**Crystals of space group I-4m2: density, maximum atomic spin moment, formation energy and volume per atom**

Calculations with PBE in VASP gave the density, maximum atomic spin moment, formation energy and volume per atom of 11 crystals of space group I-4m2. The table shows the results.

| crystal | density (g/cm³) | max. spin moment of an atom (μB) | formation energy (eV/atom) | volume per atom (Å³) |
|---|---|---|---|---|
| ErNbO4 | 6.0 | 2.87 | −3.00 | 14.88 |
| Li2FeNiO4 | 4.7 | 2.98 | −1.44 | 8.54 |
| GdNiRuSi2 | 7.8 | 6.80 | −0.84 | 15.99 |
| TiMnN | 5.6 | 2.82 | −0.82 | 11.64 |
| Li2InFeSe4 | 5.0 | 3.31 | −0.61 | 20.88 |
| LaFePtSn2 | 9.1 | 2.48 | −0.49 | 22.92 |
| VFeNiSi | 7.0 | 1.17 | −0.39 | 11.50 |
| LaMnCrGe2 | 6.9 | 2.59 | −0.38 | 18.85 |
| FeCoNi2 | 8.7 | 2.68 | −0.03 | 11.08 |
| MnFeNi2 | 8.0 | 3.25 | 0.01 | 11.81 |
| ZrMnCrOs | 10.9 | 1.69 | 0.06 | 14.73 |

The density tends to follow the formation energy. When the formation energy is higher, the density is mostly higher. An exception is Li2InFeSe4. Its formation energy of −0.61 eV/atom is higher than the −3.00 eV/atom of ErNbO4. Its density of 5.0 g/cm³ is lower than the 6.0 g/cm³ of ErNbO4.

This is not the only exception. For LaMnCrGe2 and GdNiRuSi2, the formation energy is −0.38 eV/atom and −0.84 eV/atom, so LaMnCrGe2 has the higher formation energy. The density is 6.9 g/cm³ for LaMnCrGe2 and 7.8 g/cm³ for GdNiRuSi2, so the density of LaMnCrGe2 is lower. The formation energy is highest for ZrMnCrOs, at 0.06 eV/atom. It is lowest for ErNbO4, at −3.00 eV/atom.